Crystals of space group Fm-3m compared by density, band gap and mean nearest-neighbour distance

The following table brings together 12 crystals of space group Fm-3m, with density, band gap and mean nearest-neighbour distance for each, as calculated with PBEsol in the program Quantum ESPRESSO.

| crystal | density (g/cm³) | band gap (eV) | mean nearest-neighbour distance (Å) |
|---|---|---|---|
| Cs3YBr6 | 3.6 | 4.1 | 3.12 |
| Na2YAgBr6 | 3.6 | 2.4 | 2.97 |
| Ba2LiOsO6 | 7.2 | 0.0 | 2.11 |
| Fe3Ge | 8.9 | 0.0 | 2.44 |
| Cs2NaSbCl6 | 3.4 | 3.0 | 2.87 |
| ScPb2SbO6 | 8.5 | 2.7 | 2.17 |
| LaCl3 | 4.8 | 2.6 | 3.03 |
| BaBiO3 | 7.9 | 0.0 | 2.33 |
| Na3AlF6 | 2.8 | 5.9 | 2.04 |
| Cu7W | 10.8 | 0.0 | 2.57 |
| NaNb2BiO6 | 6.7 | 0.0 | 2.16 |
| KLaHf2O6 | 7.6 | 2.9 | 2.22 |

Broadly speaking, a larger band gap goes hand in hand with a lower density in this table. ScPb2SbO6 and NaNb2BiO6 go against the tendency: ScPb2SbO6 has the larger band gap of the two (2.7 eV against 0.0 eV), while its density is higher (8.5 g/cm³ against 6.7 g/cm³). Na3AlF6 has the lowest density in the table (2.8 g/cm³), and Cu7W the highest (10.8 g/cm³). A mean density of 4.1 g/cm³ for the 4 crystals that contain sodium stands against 7.4 g/cm³ for all the others.

As a rule, PBEsol yields band gaps somewhat smaller than those obtained by measurement.